Below are the defect formation energy and outward shift of the neighbours of 8 point defects in crystals that contain nitrogen. All values come from SevenNet-0 calculations run in SevenNet.

| crystal | crystal structure | defect | defect formation energy (eV) | mean outward shift of neighbours (Å) |
|---|---|---|---|---|
| ScGaInN3 | P3m1 | In-on-Ga antisite, cell of 24 atoms | 0.8 | 0.135 |
| ScN | rock salt | Sc vacancy, cell of 31 atoms | 4.0 | 0.127 |
| YScInN3 | P3m1 | Y vacancy, cell of 23 atoms | 5.9 | 0.110 |
| ScAlN2 | R3m | N vacancy (next to 1 Al and 3 Sc), cell of 27 atoms | 4.3 | 0.076 |
| Ta2Nb3N5 | P-6m2 | Nb-on-Ta antisite, cell of 40 atoms | 0.0 | 0.023 |
| Ta3Nb4VN8 | Cm | V-on-Nb antisite (site 4 of 4), cell of 32 atoms | 0.4 | -0.027 |
| ScInN2 | R-3m | Sc-on-In antisite, cell of 32 atoms | -4.4 | -0.034 |
| Si2GeN4 | I-42d | Si-on-Ge antisite, cell of 28 atoms | -2.2 | -0.097 |

- The defect formation energy and the outward shift of the neighbours tend to rise together: a higher defect formation energy usually goes with a larger outward shift of the neighbours.
- The Y vacancy in YScInN3 and the In-on-Ga antisite in ScGaInN3 go against this tendency. The defect formation energy of the Y vacancy in YScInN3 is higher (5.9 eV against 0.8 eV), yet its outward shift of the neighbours is smaller: 0.110 Å against 0.135 Å.
- The Y vacancy in YScInN3 has the highest defect formation energy, 5.9 eV, while the Sc-on-In antisite in ScInN2 has the lowest, -4.4 eV.

Only neutral defects are considered. Atoms removed or added are exchanged with the pure elements.